# Computed band gaps in a set of crystals of space group Cm that contain nitrogen

Listed here are 6 crystals of space group Cm that contain nitrogen together with their band gaps. The values were computed with HSE06@PBE in GPAW 26.7.0. The structures used were those relaxed previously with PBEsol, a separate method. Mean atomic masses follow from the formulas alone and are not part of the computed results.

<table>
<tr><th>crystal</th><th>band gap (eV)</th><th>mean atomic mass (u)</th></tr>
<tr><td>BaSr3Si4N8</td><td>4.0</td><td>39.0</td></tr>
<tr><td>Y2AlGaN4</td><td>2.4</td><td>41.3</td></tr>
<tr><td>YInN2</td><td>2.2</td><td>57.9</td></tr>
<tr><td>AlInB6N8</td><td>3.3</td><td>19.9</td></tr>
<tr><td>As2PN5</td><td>3.3</td><td>31.4</td></tr>
<tr><td>AlGa3B2N6</td><td>4.2</td><td>28.5</td></tr>
</table>

The largest band gap in the table is that of AlGa3B2N6, at 4.2 eV, and the smallest is that of YInN2, at 2.2 eV. As a tendency, the crystals whose band gap is larger show a lower mean atomic mass. Compared with AlInB6N8, BaSr3Si4N8 has a larger band gap, 4.0 eV against 3.3 eV. Its mean atomic mass, however, is higher: 39.0 u against 19.9 u.